### Computed values of work function, mean nearest-neighbour distance and surface energy across films with (11-20) faces that contain arsenic

Listed below are 12 films with (11-20) faces that contain arsenic together with their work function, mean nearest-neighbour distance and surface energy. Each value is the result of a PBEsol calculation performed in VASP.

\begin{tabular}{lrrrrr}
\hline
crystal & crystal structure & film & work function (eV) & mean nearest-neighbour distance (Å) & surface energy (J/m²) \\
\hline
Ce2AsP(11-20) & R-3m & 4.1 Å & 2.7 & 2.73 & 1.3 \\
BaAgAs(11-20) & P6\_3/mmc & 6.8 Å & 3.7 & 2.79 & 0.9 \\
In3Sb2As(11-20) & P-3m1 & 6.2 Å & 4.3 & 2.87 & 0.6 \\
NbMoAs2(11-20) & P-6m2 & 9.5 Å & 4.4 & 2.52 & 1.4 \\
MoAs(11-20) & P6\_3/mmc & 5.0 Å & 4.4 & 2.45 & 1.8 \\
SbAs(11-20) & R3m & 18.3 Å & 4.5 & 2.66 & 0.6 \\
Ni2BiAs(11-20) & P-6m2 & 5.7 Å & 4.5 & 2.42 & 1.0 \\
NiAs(11-20) & NiAs type & 5.4 Å & 4.9 & 2.32 & 1.3 \\
ZnPtAs2(11-20) & R3m & 6.0 Å & 4.9 & 2.41 & 0.5 \\
AlAs(11-20) & NiAs type & 9.4 Å & 5.1 & 2.54 & 0.9 \\
MgSiAs2(11-20) & P3m1 & 6.0 Å & 5.1 & 2.40 & 0.4 \\
B3SbAs2(11-20) & P3m1 & 5.2 Å & 5.3 & 2.07 & 1.4 \\
\hline
\end{tabular}

- The largest work function in the table belongs to B3SbAs2(11-20) (5.3 eV), the smallest to Ce2AsP(11-20) (2.7 eV).
- As a rule, the crystals whose work function is larger are those whose mean nearest-neighbour distance is smaller. The tendency is not without exceptions.
- The tendency does not hold for AlAs(11-20) and Ni2BiAs(11-20): with 5.1 eV the work function of AlAs(11-20) is larger than the 4.5 eV of Ni2BiAs(11-20), while the mean nearest-neighbour distance of AlAs(11-20), 2.54 Å, is larger than that of Ni2BiAs(11-20), 2.42 Å.